# Cadmium-doped crystals that contain sulfur compared by maximum gap near the Fermi level, change in volume per atom and distance to the site's neighbours

The table below holds calculated values of maximum gap near the Fermi level, change in volume per atom and distance to the site's neighbours for 17 cadmium-doped crystals that contain sulfur. All of them come from r2SCAN runs in VASP.

| crystal | crystal structure | defect | max. gap near the Fermi level (eV) | change in volume (%) | mean distance to neighbours (Å) |
|---|---|---|---|---|---|
| Cu2ZnSnS4 | I-42m | Cd-doped, cell of 32 atoms | 0.3 | 1.776 | 2.5187 |
| SnSbPS6 | R3 | Cd-doped, cell of 36 atoms | 0.6 | -1.604 | 2.7255 |
| TlBiSeS | R3m | Cd-doped, cell of 28 atoms | 0.6 | -1.446 | 2.8870 |
| Ag3SO4F | P-43m | Cd-doped, cell of 36 atoms | 1.0 | 0.788 | 2.3322 |
| Mg2InCuS4 | I-42m | Cd-doped, cell of 32 atoms | 1.2 | 3.489 | 2.5472 |
| Tl2SnAs2S6 | P-3 | Cd-doped, cell of 33 atoms | 1.3 | 0.746 | 2.5353 |
| CuCSN | P6_3mc | Cd-doped, cell of 32 atoms | 1.4 | 5.477 | 2.2533 |
| AuPS4 | I-4 | Cd-doped, cell of 24 atoms | 1.4 | 2.905 | 2.5612 |
| CuBS2 | I-42d | Cd-doped, cell of 40 atoms | 1.9 | 1.895 | 2.4651 |
| Zn2SeS | P-4m2 | Cd-doped, cell of 32 atoms | 2.1 | 1.644 | 2.5182 |
| Ga2HgS4 | I-4 | Cd-doped, cell of 35 atoms | 2.2 | -0.042 | 2.5446 |
| AlAgS2 | I-42d | Cd-doped, cell of 32 atoms | 2.3 | 1.794 | 2.5087 |
| ZnS | zinc blende | Cd-doped, cell of 32 atoms | 2.6 | 1.852 | 2.5066 |
| Mg3Zn5S8 | Pm | Cd-doped, cell of 32 atoms | 2.9 | 1.677 | 2.5154 |
| ZnGa2S4 | I-4 | Cd-doped, cell of 35 atoms | 2.9 | 1.780 | 2.5223 |
| Li2S | antifluorite | Cd-doped, cell of 48 atoms | 3.1 | 2.943 | 2.7208 |
| Mg2SeS | R3m | Cd-doped, cell of 28 atoms | 3.2 | 0.767 | 2.5951 |

Across these crystals, the change in volume per atom does not follow the maximum gap near the Fermi level in any clear way.